### Calculated mean nearest-neighbour distance, energy above the bulk and layer spacing for sheets that contain nitrogen

This entry gives mean nearest-neighbour distance, energy above the bulk and layer spacing for 14 sheets that contain nitrogen. The values come from PBE+D3(BJ) calculations in VASP.

```
crystal	form	mean nearest-neighbour distance (Å)	energy above the bulk (J/m²)	layer spacing (Å)
NbBrN	2 layers	2.28	0.5	5.520
Zr2BrN2Cl	3 layers	2.36	0.3	9.460
NbSbN2Cl2	2 layers	2.31	0.3	9.552
InPN2	3 layers	1.81	0.4	7.196
BNO2	2 layers	1.44	0.3	5.559
Zn2NCl	4 layers	2.06	0.4	6.490
ZrSnN2Cl2	2 layers	2.32	0.3	9.461
VSbN2Cl2	2 layers	2.24	0.3	9.197
NbAlBr2N2	2 layers	2.19	0.4	5.654
ZrTiI2N2	2 layers	2.34	0.3	9.146
ZrNCl	2 layers	2.34	0.3	9.200
TiIN	3 layers	2.27	0.3	8.883
ZrTiN2Cl2	3 layers	2.21	0.3	7.941
MgSe3N	2 layers	2.05	0.5	6.381
```

There is a tendency here. Crystals with a larger layer spacing usually have a larger mean nearest-neighbour distance. An example that breaks the trend is InPN2, whose layer spacing of 7.196 Å is larger than the 5.520 Å of NbBrN, but whose mean nearest-neighbour distance of 1.81 Å is smaller than the 2.28 Å of NbBrN. NbBrN and BNO2 have nearly the same layer spacing, 5.520 Å and 5.559 Å. Their mean nearest-neighbour distance differs clearly: 2.28 Å for NbBrN, 1.44 Å for BNO2. Mean nearest-neighbour distance ranges from 1.44 Å for BNO2 to 2.36 Å for Zr2BrN2Cl.